Here we summarize LDA calculations in Elk of the minimum direct gaps for 10 crystals of three elements. Structure relaxation had been done separately, with rev-vdW-DF2. Note that the mean atomic mass comes from the formula alone, not from the calculations.

```
crystal          mean atomic mass (u)  minimum direct gap (eV)
In2PI (P-6m2)                    96.9                     0.56
ZnSnS2 (R-3m)                    62.1                     0.62
Y2Ge2O5 (P-3m1)                  44.8                     0.87
W4Te5Se3 (P3m1)                 134.2                     0.89
Ge4Se3S (Pm)                     69.9                     0.93
ZrSeS (P-3m1)                    67.4                     1.10
MgSnS2 (P4mm)                    51.8                     1.11
W2TeSe3 (P3m1)                  122.0                     1.12
MgPb3O4 (I4mm)                   88.7                     2.19
Sn2OF2 (C2/m)                    58.3                     2.50
```

Knowing the minimum direct gap of a crystal here tells you little about its mean atomic mass. The mean minimum direct gap is 1.85 eV for the 3 crystals that contain oxygen and 0.90 eV for all others.